Work function, maximum atomic spin moment, surface energy and density of states near the Fermi level for a set of films with (010) faces

Listed below are 12 films with (010) faces with their work function, maximum atomic spin moment, surface energy and density of states near the Fermi level. The values were calculated in GPAW 26.7.0 at the PBEsol level.

```
crystal,crystal structure,film,work function (eV),max. spin moment of an atom (μB),surface energy (J/m²),DOS within 0.2 eV of the Fermi level (states/eV per atom)
CoNiRu(010),Pmm2,8.9 Å,4.89,1.625,3.029,1.486
Mn2AsP(010),Pmc2_1,17.7 Å,3.77,2.799,2.251,0.585
TiVO4(010),Cmmm,9.8 Å,5.27,1.300,0.537,0.341
Zr2Ti2VN5(010),Imm2,6.5 Å,2.77,0.000,1.447,0.520
Mn2GaB(010),Pmn2_1,12.9 Å,4.50,2.675,1.754,0.670
FeMo(010),Cmme,8.3 Å,4.69,2.371,2.800,0.905
Co4Rh(010),Immm,5.2 Å,4.87,1.873,2.894,1.634
CrSb2(010),Pnnm,6.8 Å,4.59,3.118,0.983,0.707
MnCoP(010),Pnma,3.4 Å,4.63,2.863,2.473,0.853
FeCo(010),P2_1/m,9.9 Å,4.98,2.732,2.694,0.958
NbMnP(010),Pnma,3.6 Å,4.39,1.530,2.781,0.866
MnFeB2(010),Pmc2_1,8.1 Å,4.91,1.986,3.485,0.638
```

The highest density of states near the Fermi level in the table, 1.634 states/eV per atom, was found for Co4Rh(010). The lowest, 0.341 states/eV per atom, was found for TiVO4(010). In most cases, a higher surface energy went with a higher density of states near the Fermi level.

One counterexample was MnFeB2(010), whose surface energy of 3.485 J/m² was higher than that of FeCo(010), at 2.694 J/m². Its density of states near the Fermi level, 0.638 states/eV per atom, was nevertheless lower than the 0.958 states/eV per atom found for FeCo(010). Of the crystals in the table, 4 contain cobalt. Their density of states near the Fermi level averaged 1.233 states/eV per atom, whereas the others averaged 0.654 states/eV per atom.